Calculated elastic constant C33, elastic constant C13 and density of crystals that contain zirconium

Calculated values of elastic constant C33, elastic constant C13 and density are given below for 10 crystals that contain zirconium. All were obtained with MACE-MPA-0 in MACE.

```
crystal     structure  C33 (GPa)  C13 (GPa)  density (g/cm³)
SrZrO2            R3m        189      44.74              4.8
ZrHfSiC        P4/mmm        340      44.77              7.9
BaZrHfSnO6        R3m        201      78.06              6.8
Ba3Zr2HfO9     P4/mmm        290      83.59              6.7
ZrHgCO           P3m1        126      83.68              7.7
Zr2CN          P4/mmm        520     121.91              6.9
Zr2HfCN2       I4/mmm        517     127.09              9.1
ZrWC2            P3m1        227     140.83              8.8
ZrCrRu2        P4/mmm        331     154.33              9.2
ZrHf4N5          R-3m        405     199.67             12.3
```

Values of the density range from 4.8 g/cm³ for SrZrO2 to 12.3 g/cm³ for ZrHf4N5. A general tendency is seen: as the elastic constant C13 becomes higher, the density mostly becomes higher too. The tendency does not hold for Ba3Zr2HfO9 compared with ZrHfSiC. With elastic constant C13 values of 83.59 GPa and 44.77 GPa, their densities are 6.7 g/cm³ and 7.9 g/cm³, so the density of Ba3Zr2HfO9 is lower.